The mean nearest-neighbour distance and surface energy of films that contain carbon, as calculated

Below are the mean nearest-neighbour distance and surface energy of 13 films that contain carbon, all calculated with PBEsol in the unnamed plane-wave code.

\begin{tabular}{lrrrr}
\hline
crystal & crystal structure & film & mean nearest-neighbour distance (Å) & surface energy (J/m²) \\
\hline
GeSn2C(100) & Pmn2\_1 & 3.9 Å & 2.217 & 0.742 \\
ZrHfCN(11-20) & R3m & 4.9 Å & 2.181 & 3.494 \\
Ta2NbC3(001) & Immm & 14.1 Å & 2.175 & 3.712 \\
Hf3TiC4(110) & P4/mmm & 4.5 Å & 2.162 & 2.007 \\
Ta2C(10-10) & CdI2 type & 10.7 Å & 2.143 & 3.952 \\
NbW2CN2(100) & C2 & 12.1 Å & 2.120 & 3.377 \\
HfNbCN(11-20) & R3m & 6.3 Å & 2.111 & 3.195 \\
Ti2CN(11-20) & R-3m & 7.5 Å & 2.042 & 3.461 \\
TiMoC2(11-20) & P-6m2 & 3.6 Å & 1.984 & 2.271 \\
ScGa3C3(11-20) & P-6m2 & 6.9 Å & 1.984 & 0.237 \\
TiV2C2(11-20) & R-3m & 5.9 Å & 1.948 & 3.549 \\
SrB2C2(100) & I4/mcm & 10.8 Å & 1.739 & 2.090 \\
CN(010) & Pnnm & 15.8 Å & 1.415 & 2.112 \\
\hline
\end{tabular}

Between the surface energy and the mean nearest-neighbour distance there is no clear connection in these results.